Calculated longitudinal speed of sound and elastic constant C11 for crystals of space group P3m1

This data set contains 11 crystals of space group P3m1. For each, VASP with PBEsol provides the calculated longitudinal speed of sound and elastic constant C11.

| crystal | longitudinal speed of sound (km/s) | C11 (GPa) |
|---|---|---|
| Mg2ZnCdTe4 | 3.50 | 59.04 |
| Mg6TeS5 | 5.47 | 77.99 |
| ZnCdHgSe3 | 3.47 | 79.25 |
| Zn2TeSe | 4.01 | 91.23 |
| In3SbP2 | 4.16 | 91.94 |
| AlGa3SbP3 | 5.32 | 117.55 |
| AlGaTlP3 | 5.09 | 131.73 |
| InBSbP | 5.11 | 145.18 |
| AlIn3N4 | 6.06 | 229.71 |
| ScAl5N6 | 9.61 | 337.61 |
| ZrNb3C2N2 | 8.01 | 547.00 |

- The table's highest longitudinal speed of sound belongs to ScAl5N6 (9.61 km/s), its lowest to ZnCdHgSe3 (3.47 km/s).
- Crystals with a higher elastic constant C11 mostly have a higher longitudinal speed of sound as well.
- In3SbP2 breaks the pattern relative to Mg6TeS5. Its elastic constant C11 is higher (91.94 GPa against 77.99 GPa), while its longitudinal speed of sound is lower (4.16 km/s against 5.47 km/s).